## Volume per atom and effective hole mass across crystals of three elements

Below are volume per atom and effective hole mass of 8 crystals of three elements. The values come from PW91 calculations run in VASP 6.6.1. Unlike the other columns, mean atomic mass is fixed by the formula.

```
crystal   structure  mean atomic mass (u)  volume per atom (Å³)  hole mass (mₑ)
CdPb5Te6       C2/m                 159.5                34.202           0.179
ScAlN2       P4/mmm                  25.0                10.189           0.289
AlIn2N3      Cmc2_1                  49.8                13.957           0.340
ScAlO3       P4/mbm                  24.0                 9.613           0.694
LaLuO3       I4/mcm                  72.4                14.636           0.711
NaScO2         R-3m                  25.0                11.999           0.999
SiGe3O8        P2/m                  31.2                 9.394           1.358
Si3SnO8        P2/m                  27.6                 9.085           1.380
```

Of all entries, Si3SnO8 shows the largest effective hole mass (1.380 mₑ) and CdPb5Te6 the smallest (0.179 mₑ). Effective hole mass and volume per atom tend to move in opposite directions: where effective hole mass is larger, volume per atom is usually smaller. LaLuO3 and ScAlN2 break the pattern. Effective hole mass: 0.711 mₑ for LaLuO3, 0.289 mₑ for ScAlN2. Volume per atom: 14.636 Å³ for LaLuO3, 10.189 Å³ for ScAlN2, so the volume per atom of LaLuO3 is larger. Mean effective hole mass: 1.028 mₑ for the 5 crystals that contain oxygen, 0.269 mₑ for the rest.